**Crystals of space group R-3m: Young's modulus, maximum zone-centre phonon frequency without LO shift and heat capacity at 300 K**

The table lists the Young's modulus, maximum zone-centre phonon frequency without LO shift and heat capacity at 300 K of 10 crystals of space group R-3m, calculated with PBEsol in VASP. The mean atomic mass is not a calculated result. It follows from the chemical formula.

```
crystal  mean atomic mass (u)  Young's modulus (GPa)  max. phonon at Γ, no LO shift (cm⁻¹)  isobaric heat capacity at 300 K (J/(K·mol of atoms))
AgBiTe2                143.01                  55.20                                 117.1                                                 25.71
Sb                     121.76                  72.08                                 139.7                                                 24.79
RbLaSe2                 95.58                  50.02                                 163.6                                                 24.85
NaInSe2                 73.94                  62.87                                 201.1                                                 24.78
TlBiS2                 119.37                  63.28                                 236.7                                                 24.83
K4HgP2                  59.85                  23.15                                 328.4                                                 24.75
LiCoO2                  24.47                 232.02                                 586.8                                                 18.21
ZnGeN2                  41.51                 265.48                                 626.2                                                 20.34
Zr2CO                   52.61                 309.31                                 639.7                                                 20.30
CoPdO2                  49.34                 238.27                                 690.7                                                 18.09
```

AgBiTe2 has the highest heat capacity at 300 K in the table (25.71 J/(K·mol of atoms)), and CoPdO2 has the lowest heat capacity at 300 K (18.09 J/(K·mol of atoms)). Most crystals with a higher maximum zone-centre phonon frequency without LO shift have a lower heat capacity at 300 K, with some exceptions. The trend does not always hold. RbLaSe2 has a higher maximum zone-centre phonon frequency without LO shift than Sb (163.6 cm⁻¹ against 139.7 cm⁻¹), yet its heat capacity at 300 K is higher: 24.85 J/(K·mol of atoms) compared with 24.79 J/(K·mol of atoms).